**Fermi velocity, lattice parameter a and density of states near the Fermi level for crystals with the bcc structure**

Calculated values of Fermi velocity, lattice parameter a and density of states near the Fermi level are reported here for 10 crystals with the bcc structure. They were obtained with VASP at the SCAN level.

| crystal | mean Fermi velocity (×10⁵ m/s) | a (Å) | DOS within 0.2 eV of the Fermi level (states/eV per atom) |
|---|---|---|---|
| La | 3.0 | 4.230 | 2.7 |
| Ti | 3.1 | 3.238 | 2.2 |
| Ca | 3.9 | 4.421 | 1.5 |
| Fe | 4.1 | 2.843 | 0.9 |
| Ru | 4.1 | 3.005 | 1.7 |
| Co | 5.3 | 2.796 | 0.8 |
| Nb | 5.7 | 3.313 | 1.5 |
| Ta | 6.4 | 3.272 | 1.3 |
| W | 8.9 | 3.153 | 0.4 |
| Ag | 14.3 | 3.246 | 0.3 |

Across the table, the density of states near the Fermi level is highest for La (2.7 states/eV per atom) and lowest for Ag (0.3 states/eV per atom). The Fermi velocity and the density of states near the Fermi level are inversely correlated in this set: a higher Fermi velocity is mostly accompanied by a lower density of states near the Fermi level. Nb and Fe depart from this trend: Nb has the higher Fermi velocity (5.7 ×10⁵ m/s against 4.1 ×10⁵ m/s), yet its density of states near the Fermi level is higher (1.5 states/eV per atom against 0.9 states/eV per atom).